The table below lists the mean nearest-neighbour distance, formation energy and density of 8 crystals of space group P-1 that contain nitrogen. All values were calculated with PET-OMat-S+D3(BJ) in UPET 0.3.1.

```
crystal,mean nearest-neighbour distance (Å),formation energy (eV/atom),density (g/cm³)
C8NCl4,1.464,0.012,2.015
PdH12C12N2Cl4,1.301,-0.255,2.039
PtH12C12N2Cl4,1.300,-0.245,2.447
H2C9S2I2N2,1.426,0.124,2.876
NiH12C12N2Cl4,1.281,-0.259,1.841
H2C9S2Br2N2,1.402,0.075,2.493
H4C8N,1.177,0.047,1.453
ScAl2Ga2N5,2.042,-1.023,5.460
```

A tendency was apparent for the density to be higher in crystals whose mean nearest-neighbour distance was larger. A comparison of C8NCl4 and PtH12C12N2Cl4 gave a contrary result: C8NCl4 had a larger mean nearest-neighbour distance (1.464 Å, against 1.300 Å for PtH12C12N2Cl4), but its density was lower (2.015 g/cm³, against 2.447 g/cm³). The density ranged from 1.453 g/cm³ for H4C8N to 5.460 g/cm³ for ScAl2Ga2N5.